Here we list 12 films with (11-20) faces together with their net spin moment per atom and work function. The values are results of PBEsol calculations that we run in VASP 6.6.1.

```
crystal	crystal structure	film	net moment per atom (μB)	work function (eV)
FeCoPt(11-20)	P3m1	5.3 Å	1.655	4.74
CoPd(11-20)	–	8 Å, Pd at the surface	1.125	4.69
NiPd(11-20)	WC type	6.6 Å	0.522	4.68
CoNiPd(11-20)	P3m1	5.2 Å	0.970	4.64
Ni(11-20)	hcp	3.7 Å	0.713	4.55
CoAg(11-20)	R-3m	5.3 Å	0.888	4.37
Fe2AsI(11-20)	P-6m2	7.5 Å	1.240	4.27
Al2Co(11-20)	CdI2 type	6.9 Å	0.266	4.16
Al3Co(11-20)	R-3m	8.4 Å	0.167	4.14
TiSbO3(11-20)	R3m	8.5 Å	0.174	3.27
Ce2AsP(11-20)	R-3m	4.1 Å	0.472	2.67
LaCeAsN(11-20)	–	8 Å, La at the surface	0.182	2.43
```

At the top of the range for work function stands FeCoPt(11-20) with 4.74 eV. At the bottom stands LaCeAsN(11-20) with 2.43 eV. As a rule, where the work function is larger, the net spin moment per atom is larger too. Compare NiPd(11-20) with Fe2AsI(11-20): NiPd(11-20) has the larger work function, 4.68 eV against 4.27 eV, while its net spin moment per atom of 0.522 μB is smaller than the 1.240 μB of Fe2AsI(11-20). The tendency also fails for Al3Co(11-20) and Ce2AsP(11-20). Al3Co(11-20) reaches a larger work function than Ce2AsP(11-20), 4.14 eV against 2.67 eV, and still ends up with a smaller net spin moment per atom: 0.167 μB compared with 0.472 μB. Averaging the work function gives 3.12 eV over the 3 crystals that contain arsenic and 4.36 eV over the others. CoPd(11-20) and NiPd(11-20) have nearly the same work function (4.69 eV and 4.68 eV), but clearly different net spin moments per atom (1.125 μB and 0.522 μB).